The table below lists the density, lattice parameter b and mean nearest-neighbour distance of 7 crystals of space group Pm that contain sulfur. All values were calculated with r2SCAN in GPAW.

```
crystal,density (g/cm³),b (Å),mean nearest-neighbour distance (Å)
Zn4SeS3,4.484,3.845,2.3405
Mg2ZnCdS2O2,3.927,3.701,2.0989
Cd4SeS3,4.962,4.202,2.5537
Nb2Mo2Se3S3,6.318,3.347,2.4591
Zn8Te3Se2S3,5.144,4.055,2.4261
TaNbS5,4.178,4.746,2.3769
Hg4SeS3,7.462,4.247,2.5874
```

The density ranges from 3.927 g/cm³ for Mg2ZnCdS2O2 to 7.462 g/cm³ for Hg4SeS3. A higher density mostly goes with a larger mean nearest-neighbour distance in this table, but not in every case.

Not all crystals follow the trend, as Zn4SeS3 and TaNbS5 show. The density is higher for Zn4SeS3 (4.484 g/cm³ versus 4.178 g/cm³), but the mean nearest-neighbour distance of Zn4SeS3, 2.3405 Å, is smaller than that of TaNbS5, 2.3769 Å. A single element is replaced by the next one down its group in the series Zn4SeS3 4.484 g/cm³, Cd4SeS3 4.962 g/cm³, Hg4SeS3 7.462 g/cm³. At each step, the density rises.